The table below covers 16 point defects in crystals that contain platinum. For each one it gives the change in volume per atom and distance to the site's neighbours as I computed them with PET-OMAD-S in UPET.

| crystal | crystal structure | defect | change in volume (%) | mean distance to neighbours (Å) |
|---|---|---|---|---|
| YZnPt | I4mm | 11.1% Cu | -0.44 | 3.0977 |
| Al8Cu2PtIr | C222 | Sn-doped, cell of 36 atoms | 1.24 | 3.0237 |
| V3Pt | Pm-3n | Nb-doped, cell of 32 atoms | 1.16 | 2.8053 |
| Pt7Sb | Fm-3m | 12.5% In | -0.22 | 2.8010 |
| In3Pt2Sn | R3m | 16.7% Ag | -1.29 | 2.7511 |
| AlPtMo6 | Pm-3 | Si-doped, cell of 32 atoms | -0.41 | 2.7269 |
| Pt4Si3Ge | Pm | 8.33% As | 0.97 | 2.7051 |
| PtRu | P4/mmm | 25% Pd, −1.6% biaxial strain in the (001) plane | -0.16 | 2.6973 |
| PtTeSe | Cm | Br-doped, cell of 27 atoms | 0.67 | 2.6845 |
| Pt2Si | P31m | Sb-doped, cell of 27 atoms | 2.98 | 2.6430 |
| AlPt | P2_13 | Zn-doped, cell of 32 atoms | -0.09 | 2.6391 |
| Ni2PtIrSi4 | Pm | 12.5% Pd, −1% biaxial strain in the (100) plane | 0.92 | 2.6241 |
| NiPtIr2Si4 | Pm | Zn-doped, cell of 32 atoms | -0.28 | 2.5811 |
| GaInPt | half-Heusler | Zn-doped, cell of 24 atoms | -1.62 | 2.5696 |
| ZrPtSi2 | Pmn2_1 | Ir-doped, cell of 32 atoms | -0.19 | 2.5321 |
| Pt2PbO4 | P-1 | 12.5% N | -0.64 | 1.9467 |

I can't see any clear relation between the distance to the site's neighbours and the change in volume per atom in this table. I get the largest distance to the site's neighbours for YZnPt with 11.1% Cu, 3.0977 Å, and the smallest distance to the site's neighbours for Pt2PbO4 with 12.5% N, 1.9467 Å. In3Pt2Sn with 16.7% Ag and Pt4Si3Ge with 8.33% As have nearly the same distance to the site's neighbours (2.7511 Å and 2.7051 Å), but their change in volume per atom differs clearly: -1.29 % against 0.97 %.